# Exercise on films with (001) faces: band gap and electron affinity

We start from 10 films with (001) faces. For each of them the table gives the band gap and electron affinity, calculated at the LDA level with GPAW. Before the calculations, all structures were relaxed with a different method, PBEsol.

```
crystal,crystal structure,film,band gap (eV),electron affinity (eV)
GeO2(001),rutile,7.2 Å,0.520,6.8
Zr3Se2O4(001),–,"8 Å, Se at the surface",0.719,5.3
TaAlO4(001),C2/m,12.3 Å,3.604,3.6
TiO2(001),rutile,5.9 Å,2.580,4.6
GeSnO4(001),P2_1/c,10.2 Å,0.791,6.6
SnO2(001),P4_2/mnm,8.0 Å,0.502,6.3
CsHgSe(001),–,"7 Å, Cs at the surface",0.967,1.7
HfSO(001),P2_13,8.4 Å,2.006,3.4
AgCl(001),rock salt,10.9 Å,0.816,4.9
Ba2Ca3Cl10(001),–,"10 Å, Ba at the surface",4.075,1.5
```

Compare the electron affinity with the band gap: where the first is larger, the second is usually smaller. Compare TaAlO4(001) with CsHgSe(001). Although TaAlO4(001) has the larger electron affinity of the two (3.6 eV against 1.7 eV), its band gap of 3.604 eV is larger than the 0.967 eV of CsHgSe(001). Among the crystals that contain oxygen, 7 in number, the electron affinity averages 5.2 eV. The other crystals average 2.7 eV.